# Calculated maximum shift of a host atom and outward shift of the neighbours of arsenic vacancies in crystals that contain phosphorus

This table gives maximum shift of a host atom and outward shift of the neighbours for 15 arsenic vacancies in crystals that contain phosphorus, all values calculated with PBEsol in GPAW 26.7.0.

| crystal | crystal structure | defect | max. shift of a host atom (Å) | mean outward shift of neighbours (Å) |
|---|---|---|---|---|
| B2AsP | P-4m2 | As vacancy, cell of 31 atoms | 0.1 | 0.054 |
| Al4As3P | Amm2 | As vacancy (site 2 of 2), cell of 31 atoms | 0.3 | -0.294 |
| Al3AsP2 | P3m1 | As vacancy, cell of 23 atoms | 0.3 | -0.220 |
| Al5As4P | R3m | As vacancy (site 1 of 4), cell of 39 atoms | 0.5 | -0.250 |
| In2AsP | P-4m2 | As vacancy, cell of 31 atoms | 0.5 | -0.347 |
| In3As2P | P3m1 | As vacancy (site 2 of 2), cell of 23 atoms | 0.7 | -0.253 |
| Al2AsP | P-4m2 | As vacancy (site 2 of 2), cell of 23 atoms | 0.9 | -0.176 |
| In5SbAs3P | Cm | As vacancy (site 2 of 3), cell of 29 atoms | 0.9 | -0.339 |
| Al3As2P | P3m1 | As vacancy (site 1 of 2), cell of 53 atoms | 0.3 | -0.278 |
| Al6As5P | P3m1 | As vacancy (site 4 of 5), cell of 47 atoms | 0.5 | -0.252 |
| Al5As3P2 | Cm | As vacancy (site 1 of 3), cell of 29 atoms | 0.4 | -0.294 |
| Al2InAsP2 | Imm2 | As vacancy, cell of 29 atoms | 0.5 | -0.225 |
| B3SbAsP | P3m1 | As vacancy, cell of 23 atoms | 0.9 | 0.729 |
| BeGeAsP | R3m | As vacancy, cell of 27 atoms | 0.4 | 0.121 |
| B3AsP2 | P3m1 | As vacancy, cell of 23 atoms | 0.1 | 0.132 |

Among these crystals the outward shift of the neighbours is largest for the As vacancy in B3SbAsP (0.729 Å) and smallest for the As vacancy in In2AsP (-0.347 Å). Maximum shift of a host atom and outward shift of the neighbours are not clearly related in these crystals. Averaged over the 3 crystals that contain boron, the outward shift of the neighbours is 0.305 Å, compared with -0.234 Å for the rest.